A table of change in volume per atom and distance to the site's neighbours for point defects in crystals that contain silicon

This table lists the change in volume per atom and distance to the site's neighbours of 9 point defects in crystals that contain silicon. All values were calculated with GFN1-xTB in tblite.

```
crystal    crystal structure                                                               defect  change in volume (%)  mean distance to neighbours (Å)
SiGe3                  P-3m1                                           In-doped, cell of 32 atoms                   0.6                             2.68
Si2GeSn                 P3m1                                                               25% Ga                   4.2                             2.57
SiC                   P6_3mc  B-doped, −1.6% biaxial strain in the (0001) plane, cell of 32 atoms                   0.9                             1.98
Si5SnN8                   Pm                                                              12.5% O                   3.7                             1.68
SiGe                   P-3m1                                                             4.17% Pb                   1.4                             2.67
TiSi5C6                 P3m1                                           Sb-doped, cell of 48 atoms                   0.6                             2.10
Si3Sn                  P-4m2                                                               10% Bi                   0.7                             2.68
Si5Ge7Sn2                R3m                                           Ga-doped, cell of 42 atoms                   0.4                             2.53
Si4Ge5Sn3               P3m1                                                             16.7% Al                  −0.5                             2.55
```

In this set, Si2GeSn with 25% Ga has the largest change in volume per atom: 4.2 %. Si4Ge5Sn3 with 16.7% Al lies at the other end, with −0.5 %. Look at the change in volume per atom and distance to the site's neighbours columns side by side. No clear trend appears in this set.